### A table of outward shift of the neighbours, defect formation energy and maximum shift of a host atom for point defects in crystals that contain nitrogen

Below you will find 16 point defects in crystals that contain nitrogen. Their outward shift of the neighbours, defect formation energy and maximum shift of a host atom were calculated with SevenNet-l3i5+D3(BJ), and SevenNet was the program used.

| crystal | crystal structure | defect | mean outward shift of neighbours (Å) | defect formation energy (eV) | max. shift of a host atom (Å) |
|---|---|---|---|---|---|
| ZrTiN2O | Cc | N vacancy (site 1 of 2), cell of 29 atoms | 0.1 | 3.512 | 0.14 |
| SiGe5N8 | Pm | Si-on-Ge antisite (site 1 of 5), cell of 28 atoms | −0.1 | −2.388 | 0.09 |
| Ta3NbN4 | Cmm2 | Nb-on-Ta antisite (site 1 of 2), cell of 32 atoms | 0.0 | 0.145 | 0.02 |
| ZnSiN2 | R3m | N vacancy (next to 1 Si), cell of 27 atoms | −0.1 | 1.605 | 0.26 |
| SiGeN2O | Cm | Si-on-Ge antisite, cell of 30 atoms | −0.1 | −2.720 | 0.18 |
| GaAlN2 | P4/mmm | Ga vacancy, +0.8% biaxial strain in the (001) plane, cell of 31 atoms | 0.1 | 4.302 | 0.11 |
| AlN | wurtzite | Al vacancy, cell of 35 atoms | 0.2 | 10.168 | 0.22 |
| ZnN2O6 | Pa-3 | Zn vacancy, cell of 35 atoms | 0.1 | 4.665 | 0.14 |
| Si2GeN4 | P2_1/m | Ge vacancy, cell of 27 atoms | 0.1 | 8.964 | 0.25 |
| YSc4InN6 | C2 | In-on-Sc antisite (site 1 of 4), cell of 36 atoms | 0.0 | 4.446 | 0.06 |
| Al5GaN6 | Cm | Ga-on-Al antisite (site 1 of 5), cell of 36 atoms | 0.1 | 1.907 | 0.06 |
| Si3N4 | P6_3/m | Si vacancy, cell of 41 atoms | 0.1 | 8.561 | 0.18 |
| Y3Sc4InN8 | Pmmm | N vacancy (next to 4 Sc and 2 Y), cell of 31 atoms | 0.1 | 3.685 | 0.14 |
| NaNO2 | Imm2 | N vacancy, cell of 31 atoms | −0.6 | 1.773 | 0.99 |
| AlGaIn2N4 | P3m1 | Ga vacancy, cell of 31 atoms | 0.2 | 7.648 | 0.21 |
| Ge3N4 | P31c | Ge vacancy (site 2 of 2), cell of 27 atoms | 0.1 | 8.998 | 0.23 |

The highest defect formation energy belongs to the Al vacancy in AlN, at 10.168 eV. At the other end sits the Si-on-Ge antisite in SiGeN2O, whose defect formation energy of −2.720 eV is the lowest in the table. One trend stands out: when the defect formation energy is higher, the outward shift of the neighbours is in most cases larger too. Exceptions do occur, such as the In-on-Sc antisite in YSc4InN6 compared with the Ga-on-Al antisite in Al5GaN6. With 4.446 eV against 1.907 eV, the In-on-Sc antisite in YSc4InN6 has the higher defect formation energy, but its outward shift of the neighbours (0.0 Å) is smaller than that of the Ga-on-Al antisite in Al5GaN6 (0.1 Å). The defects are neutral, and their energies are for atoms exchanged with the pure elements.